We have now calculated the minimum direct gaps for 9 crystals of two elements, using DD-r2SCANH in the unnamed code, and the results are collected in the table. The crystal structures were relaxed beforehand with r2SCAN. The mean atomic mass needs no calculation, since the formula fixes it.

| crystal | minimum direct gap (eV) | mean atomic mass (u) |
|---|---|---|
| ZrSe2 (I-42d) | 3.132 | 83.06 |
| GaN (wurtzite) | 3.689 | 41.87 |
| ZrO2 (fluorite) | 5.924 | 41.07 |
| ZrO2 (Pca2_1) | 6.308 | 41.07 |
| ZrO2 (P2_1/c) | 5.990 | 41.07 |
| Nb2O5 (C2/m) | 5.230 | 37.97 |
| Sc2S3 (C2/m) | 2.533 | 37.22 |
| ZnO2 (Pa-3) | 5.932 | 32.46 |
| SiC (wurtzite) | 5.460 | 20.05 |

Of the crystals in the table, ZrO2 (Pca2_1) has the largest minimum direct gap, at 6.308 eV, and Sc2S3 the smallest, at 2.533 eV. Put side by side, the mean atomic mass and minimum direct gap values show no clear pattern. For the 5 crystals that contain oxygen, the minimum direct gap comes to 5.877 eV on average, against 3.704 eV for the remaining ones.